# Crystals of space group Ibam that contain sulfur compared by minimum direct gap and lattice parameter a

Here are 9 crystals of space group Ibam that contain sulfur with their minimum direct gap and lattice parameter a, all calculated with PBE in VASP 6.6.1.

| crystal | minimum direct gap (eV) | a (Å) |
|---|---|---|
| KAuS5 | 1.814 | 8.9787 |
| Na2CdAu4S4 | 1.898 | 6.8305 |
| K2CdAu4S4 | 2.120 | 7.0859 |
| Cs2CdAu4S4 | 2.145 | 7.1566 |
| Na2ZnS2 | 2.367 | 6.4663 |
| Ba2SI2 | 2.743 | 8.7038 |
| Sr2SBr2 | 3.109 | 7.9464 |
| Sr2SI2 | 3.167 | 8.2667 |
| Sr2SCl2 | 3.190 | 7.7300 |

I see no clear relation between the minimum direct gap and the lattice parameter a in this table. Of the crystals in the table, 3 contain cadmium. Their mean lattice parameter a is 7.0243 Å, against 8.0153 Å for the others. KAuS5 has the largest lattice parameter a in the table, 8.9787 Å, and Na2ZnS2 the smallest, 6.4663 Å.